### Computed mean nearest-neighbour distance, formation energy and density for crystals that contain arsenic

The table lists the calculated mean nearest-neighbour distance, formation energy and density of 11 crystals that contain arsenic, obtained with PET-MAD-S 1.6 in UPET. Mean atomic masses are obtained from the formulas alone and are not results of the calculations.

```
crystal,mean nearest-neighbour distance (Å),mean atomic mass (u),formation energy (eV/atom),density (g/cm³)
Ba2Ag2BiAs (P-3m1),3.035,129.05,-0.86,7.0
Al3As2P (Cmc2_1),2.405,43.63,-0.65,3.3
Al2GaAsP2 (Imm2),2.384,43.43,-0.63,3.4
Al2In2As3P (Pmm2),2.475,67.42,-0.49,4.5
Ga4As3P (P-43m),2.413,66.83,-0.46,5.0
Na4NbSbAs4 (I222),2.686,60.63,-0.42,3.6
Ga6SbAs3P2 (Cm),2.430,68.90,-0.41,5.0
GaInAsP (Pm),2.452,72.61,-0.40,5.0
Na4TaSbAs4 (I222),2.678,69.44,-0.40,4.1
MgGeAs2 (I-42d),2.487,61.69,-0.35,4.1
Ga4In2Sb4AsP (P3m1),2.562,91.79,-0.29,5.4
```

Ba2Ag2BiAs has the highest density in the table (7.0 g/cm³), and Al3As2P has the lowest density (3.3 g/cm³). A higher density mostly goes with a higher mean atomic mass. One exception is Ga4As3P, whose density (5.0 g/cm³) is higher than that of Na4TaSbAs4 (4.1 g/cm³) while its mean atomic mass (66.83 u) is lower than that of Na4TaSbAs4 (69.44 u). The lower density of Na4TaSbAs4 relative to Ga4As3P, despite heavier atoms, follows from its larger volume per atom: 28.075 Å³ for Na4TaSbAs4 and 22.161 Å³ for Ga4As3P.